PBE calculations in VASP gave the change in volume per atom, substitution energy and distance to the site's neighbours listed here for 11 point defects in crystals that contain bromine.

```json
[
  {"crystal": "InBr", "crystal structure": "Cmcm", "defect": "Te-doped, cell of 24 atoms", "change in volume (%)": -3.7, "substitution energy (eV)": 1.660, "mean distance to neighbours (Å)": 3.1595},
  {"crystal": "Na3BrO", "crystal structure": "Pm-3m", "defect": "S-doped, cell of 40 atoms", "change in volume (%)": -0.9, "substitution energy (eV)": 2.119, "mean distance to neighbours (Å)": 3.1268},
  {"crystal": "Cs2SnI4Br2", "crystal structure": "I4/mmm", "defect": "Te-doped, cell of 36 atoms", "change in volume (%)": -0.7, "substitution energy (eV)": 2.199, "mean distance to neighbours (Å)": 2.8752},
  {"crystal": "Cu6As2P3Br3", "crystal structure": "R3", "defect": "Si-doped, cell of 28 atoms", "change in volume (%)": 0.7, "substitution energy (eV)": 0.287, "mean distance to neighbours (Å)": 2.3801},
  {"crystal": "YBe2BrN2", "crystal structure": "P-6m2", "defect": "Te-doped, cell of 24 atoms", "change in volume (%)": 1.0, "substitution energy (eV)": 0.910, "mean distance to neighbours (Å)": 2.4208},
  {"crystal": "Cs2ZnBr4", "crystal structure": "Pnma", "defect": "Te-doped, cell of 28 atoms", "change in volume (%)": 1.2, "substitution energy (eV)": 2.500, "mean distance to neighbours (Å)": 2.5873},
  {"crystal": "K6BrCl5", "crystal structure": "P2/m", "defect": "Rb-doped, cell of 24 atoms", "change in volume (%)": 1.3, "substitution energy (eV)": 0.038, "mean distance to neighbours (Å)": 3.3048},
  {"crystal": "Ag4Br3Cl", "crystal structure": "Pm-3m", "defect": "Zn-doped, cell of 32 atoms", "change in volume (%)": 1.4, "substitution energy (eV)": 0.296, "mean distance to neighbours (Å)": 2.6477},
  {"crystal": "SrLi4S2Br2", "crystal structure": "P4/mmm", "defect": "Hg-doped, cell of 36 atoms", "change in volume (%)": 2.0, "substitution energy (eV)": 2.758, "mean distance to neighbours (Å)": 2.7062},
  {"crystal": "Ag2BrCl", "crystal structure": "Imma", "defect": "Cd-doped, cell of 32 atoms", "change in volume (%)": 2.4, "substitution energy (eV)": -0.057, "mean distance to neighbours (Å)": 2.7530},
  {"crystal": "BeBr2", "crystal structure": "P3_121", "defect": "Au-doped, cell of 27 atoms", "change in volume (%)": 3.2, "substitution energy (eV)": 3.150, "mean distance to neighbours (Å)": 2.6519}
]
```

The substitution energy says little about the distance to the site's neighbours in this set of crystals. At 3.150 eV, the substitution energy of Au-doped BeBr2 is the highest in the table. At −0.057 eV, that of Cd-doped Ag2BrCl is the lowest. Of the crystals, 3 contain chlorine. Their mean substitution energy is 0.092 eV, against 1.948 eV for the others.

All defects are neutral. Their energies refer to atoms exchanged with the pure elements.